Here you find calculated outward shift of the neighbours and defect formation energy for 14 silicon vacancies. The method is MACE-MPA-0, and the program is MACE.

| crystal | crystal structure | defect | mean outward shift of neighbours (Å) | defect formation energy (eV) |
|---|---|---|---|---|
| Hf3Si3N8 | R3 | Si vacancy, cell of 27 atoms | 0.323 | 5.90 |
| Si3N4 | P6_3/m | Si vacancy, cell of 41 atoms | 0.113 | 11.42 |
| Si3Ge2C5 | R3m | Si vacancy (site 1 of 3), cell of 39 atoms | 0.091 | 4.44 |
| CoSi2 | fluorite | Si vacancy, cell of 47 atoms | 0.025 | 1.40 |
| SiO2 | P6_322 | Si vacancy, cell of 35 atoms | 0.005 | 7.14 |
| HfTiSi4 | Amm2 | Si vacancy (site 3 of 4), cell of 29 atoms | 0.001 | 1.85 |
| MoSiGe | I4mm | Si vacancy, cell of 26 atoms | -0.011 | 1.30 |
| CrCo3Si4 | R3 | Si vacancy (next to 6 Co, 1 Cr and 6 Si), cell of 31 atoms | -0.019 | 2.43 |
| TiNiSi4 | R-3m | Si vacancy (10-fold site), cell of 23 atoms | -0.041 | 1.42 |
| Mn3Si | Fm-3m | Si vacancy, cell of 31 atoms | -0.115 | 1.77 |
| TaAlSiC | R3m | Si vacancy, cell of 27 atoms | -0.119 | 0.72 |
| Si5Ge2C | Pmm2 | Si vacancy (site 3 of 3), cell of 31 atoms | -0.182 | 1.22 |
| Si10Ge12SnPb | P1 | Si vacancy (site 5 of 10), cell of 23 atoms | -0.349 | 1.49 |
| Si3C | R-3m | Si vacancy (next to 4 Si), cell of 31 atoms | -0.365 | -0.80 |

As a rule, a larger outward shift of the neighbours comes with a higher defect formation energy. There may be exceptions. The trend is not strict. For the Si vacancy in CoSi2 the outward shift of the neighbours is 0.025 Å, for the Si vacancy in CrCo3Si4 it is -0.019 Å. So the Si vacancy in CoSi2 has the larger outward shift of the neighbours. But the defect formation energy of the Si vacancy in CoSi2 (1.40 eV) is lower than that of the Si vacancy in CrCo3Si4 (2.43 eV).

The Si vacancy in MoSiGe and the Si vacancy in Mn3Si are also an exception. The Si vacancy in MoSiGe has the larger outward shift of the neighbours (-0.011 Å against -0.115 Å). But its defect formation energy is lower: 1.30 eV against 1.77 eV. The Si vacancy in Si3C has the smallest outward shift of the neighbours of all entries. The Si vacancy in Hf3Si3N8 has the largest outward shift of the neighbours.

The defects are neutral. Their energies are for atoms exchanged with the pure elements.